# Crystals of space group I4_1/amd: density and volume per atom

Calculations with PBE in the unnamed code give the density and volume per atom of the 11 crystals of space group I4_1/amd shown in the table.

```
crystal	density (g/cm³)	volume per atom (Å³)
Mg2Be	1.57	20.4
Se	5.42	24.2
I	4.84	43.6
Ca	1.51	44.1
Ir	19.69	16.2
Sb	6.85	29.5
Li2H	0.71	11.7
In	6.63	28.8
Br	4.22	31.4
Os2Si	15.94	14.2
BiVO4	6.07	14.8
```

Knowing the volume per atom of a crystal in this table says little about its density. The density is the mean atomic mass divided by the volume per atom. With the mass in u and the volume in Å³, multiplying by 1.6605 gives the density in g/cm³.